For 7 crystals of space group Im-3 that contain antimony, we collect here the lattice parameter a, maximum atomic spin moment and formation energy as calculated with PBE using VASP. The mean atomic mass is included for reference. It follows from the formula and is not an outcome of the calculations.

```
crystal    a (Å)  mean atomic mass (u)  max. spin moment of an atom (μB)  formation energy (eV/atom)
KCo4Sb12   9.203                 102.1                               0.0                      −0.209
KFe4Sb12   9.231                 101.4                               0.8                      −0.092
CaFe4Sb12  9.196                 101.4                               0.6                      −0.158
EuOs4Sb12  9.427                 139.6                               6.5                      −0.151
FeSb3      9.175                 105.3                               1.0                      −0.026
CaV4Sb12   9.635                 100.3                               1.8                      −0.036
CaNi4Sb12  9.315                 102.1                               0.0                      −0.218
```

Looking down the table, the crystals with a higher formation energy mostly show a larger maximum atomic spin moment as well. Still, there are departures from the trend, such as FeSb3 and EuOs4Sb12. Here FeSb3 has the higher formation energy, at −0.026 eV/atom against −0.151 eV/atom, while its maximum atomic spin moment is smaller, at 1.0 μB against 6.5 μB.